# Density of states near the Fermi level, work function, mean nearest-neighbour distance and surface energy across films with (100) faces

Below are calculated density of states near the Fermi level, work function, mean nearest-neighbour distance and surface energy for 9 films with (100) faces. Method: PBE, program: CP2K 2026.2.

| crystal | crystal structure | film | DOS within 0.2 eV of the Fermi level (states/eV per atom) | work function (eV) | mean nearest-neighbour distance (Å) | surface energy (J/m²) |
|---|---|---|---|---|---|---|
| NiRuGe2(100) | P2_1 | 14.1 Å | 0.481 | 4.5 | 2.445 | 1.403 |
| TiIrSi2(100) | Pmn2_1 | 7.9 Å | 0.576 | 4.8 | 2.451 | 1.321 |
| RuO2(100) | rutile | 8.9 Å | 0.594 | 5.7 | 1.937 | 1.370 |
| CoNiSi2(100) | P2_1 | 4.4 Å | 0.622 | 4.7 | 2.292 | 1.342 |
| PtGe2(100) | Pnnm | 5.8 Å | 0.633 | 4.6 | 2.468 | 1.437 |
| ZrGa3(100) | I4/mmm | 3.9 Å | 0.719 | 4.0 | 2.669 | 1.385 |
| TaNbN(100) | P4/nmm | 7.8 Å | 0.757 | 3.6 | 2.132 | 2.356 |
| TaV(100) | Cmmm | 8.0 Å | 1.128 | 3.6 | 2.608 | 2.401 |
| TiNbSi2(100) | Immm | 3.6 Å | 1.166 | 3.6 | 2.541 | 1.975 |

Crystals with a larger work function mostly have a lower surface energy, though not in every case. PtGe2(100) and ZrGa3(100) go against this. PtGe2(100) has the larger work function of the two (4.6 eV against 4.0 eV), yet its surface energy is higher: 1.437 J/m² against 1.385 J/m². Of all the crystals here, TiIrSi2(100) has the lowest surface energy, 1.321 J/m², and TaV(100) the highest, 2.401 J/m².